**Computed formation energy and density of states near the Fermi level across crystals of space group Cmmm**

Below are 11 crystals of space group Cmmm with their formation energy and density of states near the Fermi level, as calculated in SIESTA 5.4.2 with PBEsol. The mean atomic mass in the table comes straight from the formula, not from the calculations.

| crystal | mean atomic mass (u) | formation energy (eV/atom) | DOS within 0.2 eV of the Fermi level (states/eV per atom) |
|---|---|---|---|
| HfV2W3 | 138.65 | 0.038 | 0.99 |
| TiMnGa2 | 60.56 | −0.309 | 0.64 |
| ZrPb2O | 130.41 | −0.503 | 0.62 |
| AlMo | 61.47 | −0.117 | 0.56 |
| LaSn2 | 125.44 | −0.706 | 0.50 |
| TaCd2 | 135.26 | 0.211 | 0.40 |
| ZrSn2O | 86.16 | −0.726 | 0.38 |
| Ni3PtSi4 | 60.44 | −0.362 | 0.34 |
| ZrGe2O | 63.12 | −0.888 | 0.30 |
| Hf3TiGe4 | 109.23 | −0.613 | 0.27 |
| HfSnS4 | 70.91 | −0.909 | 0.11 |

On the whole, the formation energy and the density of states near the Fermi level go up together: a higher formation energy tends to come with a higher density of states near the Fermi level. The trend breaks for TaCd2 and TiMnGa2. TaCd2 has a formation energy of 0.211 eV/atom and TiMnGa2 one of −0.309 eV/atom, yet the density of states near the Fermi level is 0.40 states/eV per atom for TaCd2 and 0.64 states/eV per atom for TiMnGa2, so lower for TaCd2. The density of states near the Fermi level ranges from 0.11 states/eV per atom for HfSnS4 up to 0.99 states/eV per atom for HfV2W3.